Gallium-doped crystals: change in volume per atom and distance to the site's neighbours

The table below lists the change in volume per atom and distance to the site's neighbours of 14 gallium-doped crystals. All values were calculated with MACE-MPA-0 using MACE.

| crystal | crystal structure | defect | change in volume (%) | mean distance to neighbours (Å) |
|---|---|---|---|---|
| Na2MnCoAs2 | P-4m2 | Ga-doped, cell of 24 atoms | 1.202 | 2.430 |
| AlIn3Sb2P2 | Cm | Ga-doped, cell of 32 atoms | 0.354 | 2.564 |
| HfSiGe2O8 | Pmmm | Ga-doped, cell of 36 atoms | 0.820 | 2.012 |
| Si7Ge | R3m | Ga-doped, +1% biaxial strain in the (0001) plane, cell of 32 atoms | 0.174 | 2.381 |
| FeNi3 | I4/mmm | Ga-doped, cell of 32 atoms | 0.420 | 2.535 |
| TaAlB4 | Pmmm | Ga-doped, cell of 24 atoms | 1.893 | 2.524 |
| CdSnO3 | C2/m | Ga-doped, cell of 30 atoms | −0.475 | 1.907 |
| Rh2Sn | Pnma | Ga-doped, cell of 24 atoms | −1.443 | 2.697 |
| Al3Ag | P4/mmm | Ga-doped, −1% biaxial strain in the (001) plane, cell of 32 atoms | 0.194 | 2.876 |
| NiSi | P2_13 | Ga-doped, cell of 32 atoms | 0.769 | 2.471 |
| NaAu2 | cubic Laves | Ga-doped, cell of 24 atoms | −0.810 | 2.676 |
| SrTiO3 | cubic perovskite | Ga-doped, cell of 35 atoms | 0.110 | 1.994 |
| Sc3TiN4 | Pm-3m | Ga-doped, cell of 32 atoms | 0.194 | 2.281 |
| ZnS | P6_3mc | Ga-doped, cell of 36 atoms | −0.331 | 2.333 |

- Among the crystals in the table, Ga-doped Al3Ag has the largest distance to the site's neighbours (2.876 Å), and Ga-doped CdSnO3 has the smallest distance to the site's neighbours (1.907 Å).
- If we compare the distance to the site's neighbours with the change in volume per atom, no clear pattern appears in this set of crystals.
- On average, the distance to the site's neighbours is 1.971 Å for the 3 crystals that contain oxygen and 2.524 Å for the rest.